## Calculated electron affinity and band gap of films that contain scandium

VASP calculations with PBEsol supplied the electron affinity and band gap of the 8 films that contain scandium tabulated below.

```
crystal,crystal structure,film,electron affinity (eV),band gap (eV)
Sc2InCu3O6(11-20),–,"10 Å, In at the surface",3.576,0.979
Sc3AlInN5(110),I4mm,4.5 Å,3.131,0.687
Y2ScGaN4(010),Cm,8.1 Å,2.840,0.610
CaScTlN2(11-20),R3m,3.4 Å,2.066,0.996
Sc2O3(0001),P-3m1,5.5 Å,3.184,3.919
ScAl2N3(10-10),–,"8 Å, Sc at the surface",1.931,1.743
Sc3AlN4(010),C2/m,6.2 Å,2.575,0.958
ScAl5SeC3S2(10-10),–,"10 Å, Sc at the surface",1.899,1.531
```

Across these crystals, band gaps and electron affinities vary without evident connection. Sc2O3(0001) shows the largest band gap in the table (3.919 eV), while Y2ScGaN4(010) shows the smallest (0.610 eV).